## Calculated change in volume per atom and distance to the site's neighbours of silicon-doped crystals that contain phosphorus

This report covers 11 silicon-doped crystals that contain phosphorus. For each of them I calculated the change in volume per atom and distance to the site's neighbours with PBEsol in Quantum ESPRESSO 7.5, and the table gives the values.

| crystal | crystal structure | defect | change in volume (%) | mean distance to neighbours (Å) |
|---|---|---|---|---|
| BPS4 | I-4 | Si-doped, cell of 30 atoms | 2.6 | 2.13 |
| Y2PCl3 | P4/mmm | Si-doped, cell of 24 atoms | 1.1 | 2.87 |
| NbPO5 | P4/nmm | Si-doped, cell of 28 atoms | 0.7 | 1.62 |
| GaIn3P4 | P-43m | Si-doped, cell of 32 atoms | 0.5 | 2.50 |
| Al2Ga4P3N3 | P3m1 | Si-doped, cell of 36 atoms | 0.3 | 1.76 |
| In3As2P | P3m1 | Si-doped, cell of 24 atoms | 0.3 | 2.57 |
| NbP | Imm2 | Si-doped, +0.75% biaxial strain in the (100) plane, cell of 36 atoms | 0.1 | 2.56 |
| In5As3P2 | R3m | Si-doped, cell of 30 atoms | 0.0 | 2.56 |
| AlGaPN | P3m1 | Si-doped, cell of 36 atoms | −0.1 | 2.30 |
| CdSnSbP | R3m | Si-doped, cell of 28 atoms | −0.1 | 2.54 |
| AlGa2In3P6 | P3m1 | Si-doped, cell of 36 atoms | −0.3 | 2.31 |

The change in volume per atom ranges from −0.3 % for Si-doped AlGa2In3P6 to 2.6 % for Si-doped BPS4. I looked for a trend between distance to the site's neighbours and change in volume per atom but found none that is clear in these data.